We calculated the maximum zone-centre phonon frequency without LO shift, mean nearest-neighbour distance and minimum optical phonon frequency of 16 crystals that contain arsenic. The method was PET-OMat-S, and the program was UPET. The mean atomic mass is derived from the formula of each crystal. It is not an output of the calculations.

| crystal | structure | max. phonon at Γ, no LO shift (cm⁻¹) | mean nearest-neighbour distance (Å) | min. optical phonon at Γ (cm⁻¹) | mean atomic mass (u) |
|---|---|---|---|---|---|
| B2AsN | P3m1 | 873 | 1.74 | 179.9 | 27.6 |
| Mg3AsP | Pmm2 | 354 | 2.63 | 101.3 | 35.8 |
| Al4As3P | Pmm2 | 405 | 2.44 | 86.8 | 45.5 |
| Al5As4P | R3m | 430 | 2.45 | 53.0 | 46.6 |
| CaAl2InAs | P3m1 | 242 | 2.76 | 56.4 | 56.8 |
| Al2InBAs4 | P3m1 | 578 | 2.37 | 44.0 | 59.9 |
| LiAsSe2 | R-3m | 264 | 2.74 | −41.2 | 60.0 |
| Ga2AsP | P-4m2 | 332 | 2.43 | 83.6 | 61.3 |
| Al2InSb2As | I-4m2 | 324 | 2.64 | 47.9 | 81.2 |
| In4As2PN | P-42m | 394 | 2.41 | 58.0 | 81.8 |
| Cd2AsCl | P-6m2 | 144 | 2.87 | −35.2 | 83.8 |
| Ga4InSb3As2 | R3m | 240 | 2.59 | 31.5 | 90.9 |
| Ba3AsN | Pm-3m | 116 | 2.97 | −130.6 | 100.2 |
| In2SbAs | P-4m2 | 185 | 2.75 | 43.6 | 106.6 |
| TaAs2 | P6_222 | 207 | 2.80 | 52.8 | 110.3 |
| WAs | I4_1md | 267 | 2.57 | 98.1 | 129.4 |

There is an inverse tendency between maximum zone-centre phonon frequency without LO shift and mean nearest-neighbour distance. Crystals with a higher maximum zone-centre phonon frequency without LO shift mostly show a smaller mean nearest-neighbour distance. An example against the trend is Mg3AsP. Its maximum zone-centre phonon frequency without LO shift of 354 cm⁻¹ exceeds the 267 cm⁻¹ of WAs. Its mean nearest-neighbour distance of 2.63 Å is nonetheless larger than that of WAs, which is 2.57 Å. Al5As4P and Ga2AsP form another exception. The maximum zone-centre phonon frequency without LO shift of Al5As4P (430 cm⁻¹) is higher than that of Ga2AsP (332 cm⁻¹). The mean nearest-neighbour distance of Al5As4P (2.45 Å) is, however, larger than that of Ga2AsP (2.43 Å). Of all crystals listed, Ba3AsN has the largest mean nearest-neighbour distance (2.97 Å). B2AsN has the smallest mean nearest-neighbour distance (1.74 Å). The phonon frequencies below follow the usual convention. Imaginary frequencies are written with a negative sign. Any such frequency indicates that the structure is unstable in this form. Whether every crystal listed here can be made is not shown by these calculations. Some are known only on paper.